Computed ionisation energy, mean nearest-neighbour distance and in-plane Young's modulus for sheets that contain sulfur

The table lists the ionisation energy, mean nearest-neighbour distance and in-plane Young's modulus of 18 sheets that contain sulfur. All values were calculated with PBE in VASP.

| crystal | ionisation energy (eV) | mean nearest-neighbour distance (Å) | in-plane Young's modulus (N/m) |
|---|---|---|---|
| Sn2SeS | 4.44 | 2.6800 | 26.8 |
| Au2SO4 | 5.93 | 1.6584 | 28.5 |
| Pb2SeS | 4.49 | 2.7618 | 32.3 |
| In2SeS | 5.58 | 2.6168 | 48.7 |
| GaInSeS | 5.96 | 2.5296 | 55.9 |
| Zr3SnS8 | 6.57 | 2.5819 | 59.9 |
| Hf3Te2SeS3 | 5.00 | 2.6423 | 64.8 |
| ZrSeS | 5.85 | 2.6161 | 66.5 |
| Bi2S3 | 6.46 | 2.7973 | 66.9 |
| HfSeS | 5.82 | 2.5956 | 72.2 |
| ZrHf2S6 | 6.42 | 2.5542 | 76.1 |
| PtS2 | 6.34 | 2.3995 | 81.1 |
| VSeS | 5.69 | 2.3863 | 83.1 |
| VS2 | 5.93 | 2.3640 | 92.6 |
| MoSeS | 5.57 | 2.4588 | 113.4 |
| Mo3Se2S4 | 5.67 | 2.4402 | 116.6 |
| Mo2SeS3 | 5.73 | 2.4309 | 118.7 |
| WSeS | 5.34 | 2.4604 | 126.9 |

Of all entries, Zr3SnS8 has the highest ionisation energy (6.57 eV). Sn2SeS has the lowest (4.44 eV). No clear relation between the ionisation energy and the mean nearest-neighbour distance is apparent in these data. Crystals that contain selenium (12 of them) have a mean ionisation energy of 5.43 eV, compared with 6.28 eV for the others.